Here are the volume per atom and density I got for 11 crystals that contain chlorine. All values were calculated in SIESTA 5.4.2 with WC.

| crystal | volume per atom (Å³) | density (g/cm³) |
|---|---|---|
| Na2CuCl3 (P-3m1) | 19.769 | 3.0 |
| InTl2Cl3 (Cmmm) | 26.527 | 6.6 |
| KCuWCl6 (F-43m) | 23.118 | 4.0 |
| Cs2AgSbCl6 (Fm-3m) | 29.247 | 4.0 |
| Ca2Cl3F (Pmn2_1) | 20.244 | 2.8 |
| Na2HgCl3 (P-3m1) | 23.445 | 4.2 |
| CaBrCl (Cmmm) | 30.439 | 2.8 |
| NaAgCl2 (R3m) | 27.753 | 3.0 |
| Ca4ClF7 (Pm) | 14.960 | 3.0 |
| RbClO3 (R3m) | 16.804 | 3.3 |
| ScCdS2Cl (P2/m) | 22.208 | 3.8 |

I split the table into the 3 crystals that contain calcium and the remainder. The mean density was 2.9 g/cm³ for the first group and 4.0 g/cm³ for the second. In this table the volume per atom and the density showed no clear relation. The relation used was simple: density is mean atomic mass over volume per atom, and with u and Å³ as units the factor 1.6605 turns it into g/cm³.